**Crystals of space group Fm-3m, density and elastic constant C12**

This table holds calculated density and elastic constant C12 for 10 crystals of space group Fm-3m. The method was PET-OMAD-S, and the program was UPET.

```
crystal,density (g/cm³),C12 (GPa)
Ta3Nb,14.957,154.15
Ca2ZnWO6,5.898,104.65
Rb2NbVO6,5.623,98.68
Hg3Sb,12.516,52.14
In3Sb,7.414,48.22
Li3Sb,3.473,27.42
Na3Sb,3.062,19.78
K3Sb,2.697,12.13
NaSbF6,2.858,5.17
ScBiH6,3.227,1.50
```

Of all entries, Ta3Nb has the highest density (14.957 g/cm³) and K3Sb the lowest (2.697 g/cm³). Crystals with a higher density mostly have a higher elastic constant C12 as well. The tendency fails for Hg3Sb and Ca2ZnWO6: density 12.516 g/cm³ against 5.898 g/cm³, elastic constant C12 52.14 GPa against 104.65 GPa. The crystal with the higher density, Hg3Sb, has the lower elastic constant C12.